**Calculated mean nearest-neighbour distance, band gap and density of crystals of space group P-43m**

For 8 crystals of space group P-43m, the mean nearest-neighbour distance, band gap and density were calculated with r2SCAN, using VASP. The values are given in the table below.

```
crystal    mean nearest-neighbour distance (Å)  band gap (eV)  density (g/cm³)
Y2Mg3Sb4                                2.9320            1.3            3.850
MgCd3Te4                                2.8141            1.6            5.184
Nb2Cd3Bi4                               2.8109            0.0            7.976
Nb2Cd3Sb4                               2.7477            0.0            6.378
AlGa3Sb4                                2.6607            0.7            5.170
Nb2Cd3As4                               2.5838            0.0            6.256
Nb2Cd3P4                                2.5098            0.0            5.397
ScGa3N4                                 1.9819            2.8            5.281
```

The 4 crystals that contain niobium have a mean band gap of 0.0 eV, the others one of 1.6 eV. As a rule, the crystals with the larger band gap are those with the lower density. ScGa3N4 and Y2Mg3Sb4 run against this tendency. Although ScGa3N4 has the larger band gap (2.8 eV, compared with 1.3 eV for Y2Mg3Sb4), its density of 5.281 g/cm³ is higher than the 3.850 g/cm³ of Y2Mg3Sb4.